# Crystals of space group P4/mmm compared by densities of states near the Fermi level

Below are densities of states near the Fermi level of 13 crystals of space group P4/mmm. None of the values is measured. They were computed in SIESTA 5.4.2 with optB88-vdW. The mean atomic mass is not a calculated result. It follows from the formula.

| crystal | mean atomic mass (u) | DOS within 0.2 eV of the Fermi level (states/eV per atom) |
|---|---|---|
| Cu4As2S | 62.30 | 0.54 |
| Al4Ni3Rh | 48.36 | 0.35 |
| HfGeN2 | 69.78 | 0.36 |
| ZrTiN2 | 41.78 | 0.44 |
| CaCdSn2 | 97.48 | 0.44 |
| PbBi | 208.09 | 0.54 |
| Hg4As2S | 140.61 | 0.39 |
| La2MgCdAg4 | 105.75 | 0.95 |
| PtRh | 149.00 | 1.88 |
| TiCo2Ni | 56.11 | 1.02 |
| TiGa | 58.80 | 0.71 |
| InAg | 111.34 | 0.35 |
| Cs2InCuBr6 | 92.36 | 0.16 |

PtRh has the highest density of states near the Fermi level in the table: 1.88 states/eV per atom. Cs2InCuBr6 has the lowest: 0.16 states/eV per atom. No clear trend links the mean atomic mass to the density of states near the Fermi level here.